Listed here are 9 point defects in crystals that contain sulfur together with their maximum gap near the Fermi level and maximum atomic spin moment, each calculated with HSE06 in VASP 6.6.1. The structures used here are those obtained from a relaxation with r2SCAN+rVV10.

| crystal | crystal structure | defect | max. gap near the Fermi level (eV) | max. spin moment of an atom (μB) |
|---|---|---|---|---|
| SnS2 | CdI2 type | 16.7% Li | 0.71 | 0.3 |
| Mn2Ga2S5 | P-3m1 | H interstitial, cell of 37 atoms | 1.07 | 4.5 |
| WSeS | P-6m2 | W-on-S antisite, cell of 24 atoms | 0.70 | 1.8 |
| Sb2S3 | Pnma | V-doped, cell of 40 atoms | 1.54 | 1.9 |
| HfS2 | CdI2 type | Au-doped, cell of 27 atoms | 0.96 | 0.2 |
| SiS2 | Ibam | Bi-doped, cell of 48 atoms | 2.41 | 0.3 |
| ZrS2 | CdI2 type | Mo-doped, cell of 27 atoms | 0.91 | 1.7 |
| WMo3Te5S3 | Cm | F-doped, cell of 24 atoms | 0.64 | 0.9 |
| SnPS3 | R-3 | Ga-doped, cell of 30 atoms | 0.64 | 0.3 |

The table does not suggest any clear connection between the maximum gap near the Fermi level and the maximum atomic spin moment.